Computed density of states near the Fermi level, outward shift of the neighbours, maximum atomic spin moment and maximum shift of a host atom for point defects in crystals that contain cobalt

For 19 point defects in crystals that contain cobalt, the density of states near the Fermi level, outward shift of the neighbours, maximum atomic spin moment and maximum shift of a host atom were calculated with PBEsol in the unnamed plane-wave code and are given in the table.

```
crystal	crystal structure	defect	DOS within 0.4 eV of the Fermi level (states/eV per atom)	mean outward shift of neighbours (Å)	max. spin moment of an atom (μB)	max. shift of a host atom (Å)
Co2AuSn	Pmmm	Sn-on-Au antisite, +1% biaxial strain in the (100) plane, cell of 32 atoms	1.1	0.004	0.5	0.103
MnFe6Co	Amm2	Fe vacancy (site 1 of 4), cell of 31 atoms	1.1	-0.069	2.5	0.076
Fe8Co3Ni	Pm-3m	Fe-on-Co antisite, cell of 24 atoms	1.0	0.001	2.7	0.001
MnFeCoNi5	P4/mmm	Ni vacancy (next to 2 Co, 2 Fe, 2 Mn and 6 Ni), cell of 31 atoms	1.0	-0.025	3.1	0.070
CoRh	WC type	Co vacancy, +2% biaxial strain in the (0001) plane, cell of 35 atoms	1.3	0.004	2.0	0.064
Co3S4	Fd-3m	Co-on-S antisite, cell of 28 atoms	0.7	0.071	1.8	0.083
TiCoF6	Fm-3m	F vacancy, cell of 31 atoms	0.4	0.061	2.5	0.203
AlCoNiCu	I-4m2	Ni vacancy, cell of 31 atoms	1.1	-0.013	0.7	0.038
Mg2Co3Ni3C2	P-4m2	Co-on-Mg antisite (next to 4 Co and 8 Ni), cell of 40 atoms	0.8	-0.100	2.1	0.173
YMnCo	Imma	Co vacancy, cell of 35 atoms	1.1	0.038	2.3	0.107
NbAlCo2	Heusler	Nb-on-Co antisite, cell of 32 atoms	0.6	0.063	0.9	0.070
AlCoCu2	R-3m	Al vacancy, cell of 35 atoms	0.7	-0.029	1.6	0.061
CoRu2Sn	Heusler	Ru-on-Sn antisite, cell of 32 atoms	1.4	-0.094	1.6	0.341
CoCuPt2	Pmmm	Cu vacancy, cell of 31 atoms	1.0	-0.026	2.1	0.039
FeCo2Ni	P3m1	Ni vacancy, cell of 35 atoms	1.1	-0.025	2.4	0.040
CoPtSi2	Pmn2_1	Co-on-Si antisite (site 1 of 2), cell of 32 atoms	0.4	0.012	1.8	0.146
GaFe3Co4	P4/mmm	Fe vacancy (site 3 of 3), cell of 31 atoms	0.6	-0.006	2.8	0.039
Co9Ge4B2	I-42m	B vacancy, cell of 29 atoms	1.0	-0.012	0.6	0.055
LiCo2	P6_3/mmc	Co vacancy (site 1 of 2), cell of 35 atoms	1.0	-0.052	1.8	0.053
```

Within this table, the maximum atomic spin moment cannot be read from the density of states near the Fermi level. Of all entries, the Ni vacancy in MnFeCoNi5 has the largest maximum atomic spin moment (3.1 μB) and the Sn-on-Au antisite in Co2AuSn the smallest maximum atomic spin moment (0.5 μB). The mean maximum atomic spin moment is 2.7 μB for the 5 crystals that contain iron and 1.6 μB for the others.